### Calculated minimum optical phonon frequency and volume per atom of crystals that contain arsenic

We computed the minimum optical phonon frequency and volume per atom of 9 crystals that contain arsenic at the PBEsol level in VASP, and the table gathers the values.

```
crystal,structure,min. optical phonon at Γ (cm⁻¹),volume per atom (Å³)
PtAs2,Pnnm,94.47,18.5
Pb4As2O,I4/mmm,-113.77,25.3
Au3AsS3,R3c,29.04,20.6
OsAs2,Pnnm,129.59,16.9
B2AsN,R3m,221.04,9.7
RbSr2AsBr2,P-6m2,40.48,34.4
NbRuAs,half-Heusler,202.47,17.1
BiAsO4,Cmmm,66.58,12.8
Al2InAs3,P3m1,46.48,24.6
```

The volume per atom ranges from 9.7 Å³ for B2AsN to 34.4 Å³ for RbSr2AsBr2. Broadly, where the minimum optical phonon frequency is higher, the volume per atom is smaller. One departure concerns NbRuAs and BiAsO4. With 202.47 cm⁻¹, NbRuAs has a higher minimum optical phonon frequency than BiAsO4 with 66.58 cm⁻¹, but its volume per atom is larger: 17.1 Å³ compared with 12.8 Å³. A negative number among the phonon frequencies in the table marks an imaginary frequency, and thus a structure that is not stable in this form.